Table of minimum direct gap and interlayer binding energy for sheets that contain sulfur

For 8 sheets that contain sulfur, the minimum direct gap and interlayer binding energy were calculated with LDA using GPAW. The results are collected in the following table.

```
crystal,form,minimum direct gap (eV),binding energy of the two layers (J/m²)
WS2,"parallel, S over a hollow",1.9,0.1940
SnS2,"turned 180°, S over Sn",1.6,0.1732
In2SeS,"parallel, S over In",1.2,0.1649
ZrS2,"parallel, S over Zr",1.5,0.1526
Ga2SeS,"turned 180°, S over Ga",1.8,0.1404
HfSeS,"turned 180°, Se over S",1.3,0.1020
WTeS,"turned 180°, S over Te",0.5,0.0971
WSeS,"turned 180°, S over Se",1.2,0.0867
```

Ordering the crystals by interlayer binding energy shows that the minimum direct gap mostly follows. Those with a higher interlayer binding energy usually have a larger minimum direct gap. The trend does not hold for all pairs. The interlayer binding energy of In2SeS is higher than that of Ga2SeS (0.1649 J/m² against 0.1404 J/m²), but its minimum direct gap is smaller (1.2 eV against 1.8 eV).